## Lattice parameters b of crystals of space group Pm that contain tellurium

Below you'll find the lattice parameters b of 11 crystals of space group Pm that contain tellurium. Everything was calculated in VASP at the PBE+D3(BJ) level. The mean atomic mass is fixed by the formula alone and isn't an output of the calculations.

| crystal | b (Å) | mean atomic mass (u) |
|---|---|---|
| LiInBi7SbTe14 | 4.3643 | 146 |
| Ga8Te2Se5S | 3.8344 | 77 |
| ZrHfTeSe3 | 3.7479 | 106 |
| Zr4Te2Se3S3 | 3.6630 | 79 |
| SiSnTe2S2 | 3.5243 | 78 |
| TaWTe3Se | 3.4455 | 138 |
| Re2Mo2Te5S3 | 3.2854 | 108 |
| ReWTe2S2 | 3.2494 | 115 |
| ReMoTe2S2 | 3.2416 | 100 |
| Nb2W2TeSe2S5 | 3.2309 | 83 |
| Re2W2TeSe3S4 | 3.2181 | 103 |

As far as this table goes, lattice parameter b and mean atomic mass look unrelated. The range of lattice parameter b runs from 3.2181 Å for Re2W2TeSe3S4 up to 4.3643 Å for LiInBi7SbTe14. Of the crystals listed, 8 contain sulfur. Their lattice parameter b averages 3.4059 Å, against 3.8526 Å for the remaining ones. These calculations don't show which of the crystals can be made. A few of them are known only on paper.